The table lists the mean nearest-neighbour distance, formation energy and density of 11 crystals that contain sulfur, as calculated with PET-OMAD-S in UPET.

| crystal | structure | mean nearest-neighbour distance (Å) | formation energy (eV/atom) | density (g/cm³) |
|---|---|---|---|---|
| TlS | I4/mcm | 2.752 | -0.22 | 7.795 |
| Mg2SeS | R-3m | 2.640 | -1.37 | 3.532 |
| Zr3TeSe3S2 | R3 | 2.619 | -1.35 | 5.177 |
| Zn2Hg4Te3Se2S | Pm | 2.566 | -0.26 | 7.265 |
| SnPbSeS | C2 | 2.874 | -0.49 | 6.945 |
| Sn2Se3S | Fmm2 | 2.564 | -0.23 | 5.864 |
| Pb2TeS | R-3m | 3.037 | -0.45 | 8.098 |
| Sn2SeS | P4/mmm | 2.924 | -0.44 | 5.784 |
| Ba3WS6 | Fm-3m | 2.672 | -1.26 | 4.622 |
| K8SeS3 | Pm-3m | 3.196 | -1.09 | 1.997 |
| Zn4TeSe2S | C2/m | 2.553 | -0.38 | 6.339 |

- Values of formation energy extend from -1.37 eV/atom, calculated for Mg2SeS, up to -0.22 eV/atom, calculated for TlS.
- A higher formation energy is in general accompanied by a higher density.
- An exception is formed by Sn2Se3S and Pb2TeS: Sn2Se3S has the higher formation energy (-0.23 eV/atom against -0.45 eV/atom), yet its density is lower (5.864 g/cm³ against 8.098 g/cm³).
- Likewise, Sn2SeS is found to have a higher formation energy than SnPbSeS, -0.44 eV/atom as opposed to -0.49 eV/atom, while its density is nevertheless lower, with 5.784 g/cm³ for Sn2SeS and 6.945 g/cm³ for SnPbSeS.
- For the 3 crystals that contain tin, the mean formation energy amounts to -0.39 eV/atom. For all others it is -0.80 eV/atom.